So far, 6 crystals of three elements have been calculated with PBEsol in Quantum ESPRESSO 7.5, and their band gaps are listed in the table. Before these calculations, all structures were relaxed with rVV10. The column of mean atomic masses follows from each formula and needs no calculation.

| crystal | structure | mean atomic mass (u) | band gap (eV) |
|---|---|---|---|
| Ge2Sb2O5 | P-3m1 | 52.09 | 0.000 |
| AlBAs2 | P3m1 | 46.91 | 0.000 |
| AlBP2 | P3m1 | 24.93 | 0.000 |
| GeBi2Te4 | R-3m | 143.00 | 0.501 |
| WTeSe | P6_3mc | 130.14 | 0.757 |
| AlBN2 | P3m1 | 16.45 | 1.904 |

As far as this table goes, knowing the mean atomic mass says little about the band gap.